# Change in volume per atom, distance to the site's neighbours and substitution energy of lead-doped crystals

The data cover 20 lead-doped crystals. For each one the table gives the change in volume per atom, distance to the site's neighbours and substitution energy. We calculated them with MACE-MPA-0, using MACE.

```
crystal     crystal structure                      defect  change in volume (%)  mean distance to neighbours (Å)  substitution energy (eV)
BN                zinc blende  Pb-doped, cell of 54 atoms                   5.2                             1.94                      13.2
AlN                 rock salt  Pb-doped, cell of 54 atoms                   3.7                             2.18                       8.6
Al3BiSbAs                P3m1  Pb-doped, cell of 24 atoms                   2.8                             2.84                       1.1
InAgS2                  I-42d  Pb-doped, cell of 32 atoms                   2.7                             2.85                       0.2
TiTaSi2C4                P3m1  Pb-doped, cell of 32 atoms                   2.7                             2.26                       4.3
GaIn3As4                P-43m  Pb-doped, cell of 32 atoms                   2.5                             2.78                       1.1
Zr4Ti4N5                P-4m2  Pb-doped, cell of 26 atoms                   2.1                             2.67                       2.1
Ag                        fcc  Pb-doped, cell of 27 atoms                   2.0                             3.01                       0.4
BaIn2O4                P2_1/m  Pb-doped, cell of 28 atoms                   2.0                             2.36                       1.8
Mg2InAgTe4              I-42m  Pb-doped, cell of 40 atoms                   1.7                             3.10                       0.7
In2SbP                    R3m  Pb-doped, cell of 28 atoms                   1.6                             2.93                       0.6
InCd2AgS4               I-42m  Pb-doped, cell of 40 atoms                   1.5                             2.76                       1.2
LiHg                CsCl type  Pb-doped, cell of 32 atoms                   1.4                             2.95                       0.2
BiSeI                    Pnma  Pb-doped, cell of 24 atoms                   1.3                             3.14                      -0.1
TiAs                 P6_3/mmc  Pb-doped, cell of 32 atoms                   1.2                             2.82                       2.1
Ga2InN3                  P3m1  Pb-doped, cell of 36 atoms                   1.1                             2.22                       2.0
Ti3Sb                   Pm-3n  Pb-doped, cell of 32 atoms                   0.8                             2.94                       1.3
Ti                     P6/mmm  Pb-doped, cell of 36 atoms                   0.7                             3.03                       0.0
MnBi2Se4                 C2/m  Pb-doped, cell of 28 atoms                  -0.2                             3.20                      -0.4
Li2Mg                    Cmcm  Pb-doped, cell of 36 atoms                  -0.8                             3.16                      -1.0
```

Pb-doped BN has the highest substitution energy in the table, 13.2 eV. Pb-doped Li2Mg has the lowest substitution energy, -1.0 eV. Crystals with a larger distance to the site's neighbours mostly have a lower substitution energy. There are exceptions.

Pb-doped Mg2InAgTe4 is an exception. Its distance to the site's neighbours is larger than that of Pb-doped InAgS2 (3.10 Å against 2.85 Å). Yet its substitution energy is higher: 0.7 eV against 0.2 eV. A similar distance to the site's neighbours does not mean a similar substitution energy. Pb-doped AlN and Pb-doped Ga2InN3 have 2.18 Å and 2.22 Å, but 8.6 eV and 2.0 eV. Defect energies refer to neutral defects. Any atom added or removed comes from or goes to its pure element.